# Crystals of three elements: formation energy, mean nearest-neighbour distance and density

For 12 crystals of three elements, the formation energy, mean nearest-neighbour distance and density were calculated with PBE in VASP 6.6.1, and the results are collected below. The mean atomic mass in the table is not a result of the calculations but follows directly from the formula.

```
crystal,formation energy (eV/atom),mean atomic mass (u),mean nearest-neighbour distance (Å),density (g/cm³)
Li8CoSe6 (P6_3cm),-0.94,39.22,2.4816,3.1
SrTiN2 (P4/nmm),-1.38,40.88,2.0902,4.6
MgSnO2 (Cm),-1.81,43.75,1.9882,4.5
Zr8CN7 (Fm-3m),-1.68,52.49,2.2980,7.1
Cu4SeS3 (P3m1),-0.16,53.67,2.2662,4.8
MnFeNi2 (Pmmm),-0.01,57.04,2.5222,8.0
ScCuSe2 (I-42d),-0.97,66.61,2.4946,4.5
HfNbN2 (P-6),-1.36,74.85,2.1306,10.2
GaCu6Pt (P4/mmm),-0.11,80.76,2.6098,10.4
GaIn3As4 (Cm),-0.24,89.23,2.5861,5.3
Ga3InSb4 (Pmm2),-0.14,101.38,2.7150,5.3
GaPt6Bi (P4/mmm),-0.23,181.15,2.7893,18.0
```

The highest density belongs to GaPt6Bi (18.0 g/cm³) and the lowest to Li8CoSe6 (3.1 g/cm³). On the whole, the density is higher where the mean atomic mass is higher, although the rule is not strict.

One exception is ScCuSe2, which has a higher mean atomic mass than Zr8CN7 (66.61 u against 52.49 u) but a lower density (4.5 g/cm³ against 7.1 g/cm³). Comparing ScCuSe2 with Zr8CN7, the heavier atoms of ScCuSe2 would by themselves raise its density, but they occupy more room, 24.78 Å³ per atom against 12.26 Å³. As density is the mean atomic mass over the volume per atom, this difference in volume is what makes ScCuSe2 the less dense of the two.